# Density, volume per atom and formation energy for a set of crystals of space group R-3m that contain sulfur

For 9 crystals of space group R-3m that contain sulfur, the density, volume per atom and formation energy were calculated with PBEsol, using VASP. The values are collected below. The mean atomic mass is read off the formula, so it does not depend on the calculations.

| crystal | mean atomic mass (u) | density (g/cm³) | volume per atom (Å³) | formation energy (eV/atom) |
|---|---|---|---|---|
| NaCrS2 | 34.8 | 3.32 | 17.37 | −0.949 |
| Al2CS | 24.5 | 3.40 | 11.98 | −0.446 |
| RbScS2 | 48.6 | 3.43 | 23.54 | −1.770 |
| RbYS2 | 59.6 | 3.75 | 26.42 | −1.911 |
| RbLaS2 | 72.1 | 4.03 | 29.72 | −1.909 |
| MnCuS2 | 45.7 | 4.83 | 15.68 | −0.413 |
| ZnSnS2 | 62.1 | 5.26 | 19.60 | −0.455 |
| NiAuS2 | 79.9 | 7.94 | 16.72 | −0.274 |
| HgPbS2 | 118.0 | 8.56 | 22.87 | −0.288 |

- As a tendency, the crystals with the higher formation energies are those with the smaller volumes per atom, with some exceptions.
- NiAuS2 and Al2CS go the other way. Although the formation energy of NiAuS2 is higher (−0.274 eV/atom versus −0.446 eV/atom), its volume per atom of 16.72 Å³ is larger than the 11.98 Å³ found for Al2CS.
- The tendency also breaks for HgPbS2 and NaCrS2. The formation energy is higher for HgPbS2 (−0.288 eV/atom) than for NaCrS2 (−0.949 eV/atom), yet the volume per atom is larger for HgPbS2 (22.87 Å³) than for NaCrS2 (17.37 Å³).
- The mean volume per atom is 26.56 Å³ for the 3 crystals that contain rubidium and 17.37 Å³ for those that do not.
- Of the crystals in the table, RbLaS2 has the largest volume per atom, 29.72 Å³, and Al2CS the smallest, 11.98 Å³.
- For RbScS2 23.54 Å³, RbYS2 26.42 Å³, RbLaS2 29.72 Å³, where one element moves down its group, the volume per atom goes up at each step.